**Films that contain oxygen and their calculated ionisation energy, electron affinity, surface energy and band gap**

Calculated ionisation energy, electron affinity, surface energy and band gap for 14 films that contain oxygen are given in the table. The calculations used PBE as implemented in VASP 6.6.1.

| crystal | crystal structure | film | ionisation energy (eV) | electron affinity (eV) | surface energy (J/m²) | band gap (eV) |
|---|---|---|---|---|---|---|
| TeO2(010) | P2_12_12_1 | 10.2 Å | 5.78 | 2.872 | 0.277 | 2.9 |
| TiSnO4(010) | Cmmm | 6.7 Å | 7.48 | 5.244 | 0.514 | 2.2 |
| MgZnCd2S2O2(110) | Amm2 | 8.7 Å | 5.62 | 4.349 | 0.654 | 1.3 |
| Na2LiCo3O6(100) | C2/m | 18.9 Å | 3.13 | 2.532 | 0.688 | 0.6 |
| ScInO3(100) | C2/m | 17.5 Å | 6.13 | 4.143 | 0.811 | 2.0 |
| Ga2Ge2O7(001) | C2/c | 9.3 Å | 7.35 | 4.585 | 0.824 | 2.8 |
| Ba2LaNbO6(010) | C2/m | 6.1 Å | 4.57 | 2.352 | 0.838 | 2.2 |
| La2SO2(11-20) | P-3m1 | 10.2 Å | 4.16 | 1.718 | 0.852 | 2.4 |
| ScPO4(100) | I-4 | 8.6 Å | 6.78 | 4.209 | 0.858 | 2.6 |
| TiZnO3(11-20) | R3c | 7.7 Å | 7.01 | 4.412 | 0.950 | 2.6 |
| Mg2ZnCdO4(11-20) | P3m1 | 5.1 Å | 5.53 | 3.921 | 0.981 | 1.6 |
| MgGeO3(001) | C2/m | 11.5 Å | 6.29 | 4.921 | 1.223 | 1.4 |
| MgZnO2(100) | Ama2 | 11.5 Å | 5.58 | 3.751 | 1.277 | 1.8 |
| ScAlO3(11-20) | R3c | 7.6 Å | 6.59 | 2.883 | 1.416 | 3.7 |

- At the upper end of the ionisation energy values is TiSnO4(010) with 7.48 eV. At the lower end is Na2LiCo3O6(100) with 3.13 eV.
- There is a general tendency for the ionisation energy to be higher in crystals whose electron affinity is larger, with some departures.
- One departure from the trend: MgZnCd2S2O2(110) has a larger electron affinity than ScAlO3(11-20) (4.349 eV versus 2.883 eV), while its ionisation energy is lower (5.62 eV versus 6.59 eV).